Using MACE with MACE-MPA-0, Poisson's ratio, elastic constant C11 and longitudinal speed of sound were calculated for 14 crystals of four elements. The table gives the results.

| crystal | Poisson's ratio | C11 (GPa) | longitudinal speed of sound (km/s) |
|---|---|---|---|
| ZrHfVN3 (I4mm) | 0.31 | 415 | 6.651 |
| TiTa2Co8W (P3m1) | 0.34 | 328 | 5.128 |
| HfAl2SnO6 (P4/mmm) | 0.25 | 315 | 6.924 |
| Zr2SiSnO8 (I-4m2) | 0.35 | 310 | 7.418 |
| La4ZrHf2O12 (R-3) | 0.29 | 287 | 5.622 |
| FeNi5PdRe (P4/mmm) | 0.31 | 282 | 5.449 |
| Sc2AlInO6 (P-6m2) | 0.33 | 246 | 7.418 |
| AlIn3Cd2O8 (R-3m) | 0.33 | 215 | 5.585 |
| Sr2ZnTeO6 (Fm-3m) | 0.28 | 182 | 5.863 |
| Ba2CrSi2O8 (P4bm) | 0.32 | 162 | 5.405 |
| AlGaIn2Sb4 (R3m) | 0.30 | 77 | 3.728 |
| HfZnCu2Se4 (I-42m) | 0.38 | 73 | 3.617 |
| CuHgTeS (P-4m2) | 0.42 | 65 | 2.918 |
| Al2AsPO8 (I-4) | 0.15 | 45 | 4.687 |

Crystals with a higher longitudinal speed of sound mostly have a higher elastic constant C11 as well, though not in every case. Not every pair fits. Sc2AlInO6 has 7.418 km/s for the longitudinal speed of sound and TiTa2Co8W has 5.128 km/s, but the elastic constant C11 of Sc2AlInO6 (246 GPa) is lower than that of TiTa2Co8W (328 GPa).

Compare Sr2ZnTeO6 with FeNi5PdRe as well. The longitudinal speed of sound of Sr2ZnTeO6 is higher (5.863 km/s vs 5.449 km/s), while the elastic constant C11 of Sr2ZnTeO6 is lower (182 GPa vs 282 GPa). The 8 crystals that contain oxygen have a mean longitudinal speed of sound of 6.115 km/s. The others average 4.582 km/s.